**Calculated Young's modulus and volume per atom of crystals of four elements**

Using UPET with PET-MAD-S 1.6, the Young's modulus and volume per atom were calculated for 12 crystals of four elements, and the results are gathered in the table.

| crystal | Young's modulus (GPa) | volume per atom (Å³) |
|---|---|---|
| Ta2W3CN4 (Cm) | 421.9 | 10.5 |
| HfNbCN (P4/mmm) | 371.5 | 11.5 |
| Zr2NbCN2 (Immm) | 351.9 | 12.0 |
| SiGe3Sn2N8 (C2) | 230.5 | 12.1 |
| YTi2AlN4 (P-42m) | 190.0 | 12.9 |
| SrHfMoO6 (F-43m) | 199.3 | 13.9 |
| TaSi4Ge4C (Cm) | 98.0 | 19.3 |
| CaAg4SbP (R3m) | 38.7 | 20.7 |
| Ga8Sb3As2P3 (P3m1) | 94.6 | 24.0 |
| GaIn2As2P (Cm) | 81.8 | 25.6 |
| Al2In2BiAs3 (Pm) | 70.5 | 27.8 |
| Hg5Te2Se2S (R3m) | 34.7 | 31.3 |

Broadly, crystals with a larger volume per atom tend to have a lower Young's modulus. Still, there are departures from the trend, such as GaIn2As2P and CaAg4SbP. Here GaIn2As2P has the larger volume per atom, at 25.6 Å³ against 20.7 Å³, while its Young's modulus is higher, at 81.8 GPa against 38.7 GPa. Splitting the table helps here: the 5 crystals that contain nitrogen average 11.8 Å³ in volume per atom, the remaining ones 23.2 Å³.